Calculations with PBE in VASP 6.6.1 provided the ionisation energy, electron affinity, band gap and surface energy of the 11 films with (100) faces in the table.

| crystal | crystal structure | film | ionisation energy (eV) | electron affinity (eV) | band gap (eV) | surface energy (J/m²) |
|---|---|---|---|---|---|---|
| AlIn2As3(100) | I-4m2 | 8.5 Å | 5.0 | 3.989 | 1.0 | 0.512 |
| GaIn2As2P(100) | I-4m2 | 4.2 Å | 5.1 | 3.817 | 1.3 | 0.410 |
| Zn4CdTe5(100) | I-4m2 | 8.9 Å | 5.2 | 3.629 | 1.6 | 0.220 |
| Li3PSe4(100) | I-42m | 6.0 Å | 5.2 | 3.314 | 1.9 | 0.334 |
| Al2Ga3P5(100) | I-4m2 | 5.8 Å | 5.5 | 5.011 | 0.5 | 0.858 |
| Al3AsP2(100) | I-4m2 | 7.9 Å | 5.6 | 4.292 | 1.3 | 0.812 |
| Zn2CdO3(100) | C2 | 10.2 Å | 5.6 | 4.892 | 0.7 | 0.782 |
| TaSi2BiO8(100) | I-4m2 | 10.3 Å | 6.6 | 4.234 | 2.4 | 0.408 |
| LuYV2O8(100) | I-4m2 | 3.6 Å | 7.0 | 3.845 | 3.2 | 0.599 |
| MgSiO3(100) | C2/m | 18.8 Å | 7.7 | 3.336 | 4.4 | 0.125 |
| SiO2(100) | rutile | 8.5 Å | 8.6 | 4.083 | 4.6 | 0.981 |

Of the crystals in the table, Al2Ga3P5(100) has the largest electron affinity (5.011 eV) and Li3PSe4(100) the smallest electron affinity (3.314 eV). A larger electron affinity is mostly accompanied by a higher surface energy in this table. An exception is Zn2CdO3(100): its electron affinity is larger than that of SiO2(100) (4.892 eV against 4.083 eV), yet its surface energy is lower (0.782 J/m² against 0.981 J/m²). A similar electron affinity does not imply a similar surface energy, as seen for Al3AsP2(100) (4.292 eV, 0.812 J/m²) and TaSi2BiO8(100) (4.234 eV, 0.408 J/m²).